Crystals of space group P4/nmm that contain oxygen: elastic constant C12, volume per atom and elastic constant C11

Listed below are 11 crystals of space group P4/nmm that contain oxygen. For each, the elastic constant C12, volume per atom and elastic constant C11 were obtained by calculation with SevenNet-0 in SevenNet 0.13.0.

```
crystal	C12 (GPa)	volume per atom (Å³)	C11 (GPa)
WO3	221.33	14.450	339.22
ZrSeO	149.56	15.377	240.35
MoO3	148.31	14.828	254.04
BaSrHfTiO6	104.73	13.671	292.47
BaSrHfSnO6	99.25	14.409	264.82
BaCuOF	85.18	16.295	34.61
TaAsO5	70.70	13.306	250.61
LiPd2AsO4	60.69	12.993	58.05
LaPbO	48.49	25.280	87.02
LaSnO	41.72	23.494	85.72
LaCrPO	32.67	17.169	102.60
```

The elastic constant C11 and the elastic constant C12 tend to rise together across the table. The tendency does not hold for LaCrPO and BaCuOF. With an elastic constant C11 of 102.60 GPa, LaCrPO exceeds BaCuOF (34.61 GPa), but the elastic constant C12 of LaCrPO, 32.67 GPa, is lower than that of BaCuOF, 85.18 GPa. With respect to the elastic constant C12, the extremes are WO3 at 221.33 GPa and LaCrPO at 32.67 GPa.